### Results for crystals of space group P3_221: band gaps

Entries: 13 crystals of space group P3_221. Columns: band gaps, as calculated with PBE in GPAW 26.7.0. Geometries come from an earlier relaxation with PBEsol. The mean atomic mass follows directly from the formula and is not a calculated value.

```
crystal,band gap (eV),mean atomic mass (u)
Te,0.0,128
HfO2,4.5,70
SnO2,1.8,50
GeS2,1.8,46
AlSbO4,2.8,35
GeO2,3.5,35
SiS2,2.3,31
AlAsO4,4.1,28
TiO2,3.5,27
AlPO4,5.8,20
SiO2,5.9,20
AlNO4,5.7,17
CO2,6.3,15
```

The band gap is largest for CO2 and smallest for Te, at 6.3 eV and 0.0 eV. As a rule, though not without exceptions, a crystal with a larger band gap has a lower mean atomic mass. The comparison between HfO2 and SiS2 breaks the pattern. The band gap is 4.5 eV for HfO2 and 2.3 eV for SiS2, but the mean atomic mass of HfO2, 70 u, is higher than the 31 u found for SiS2.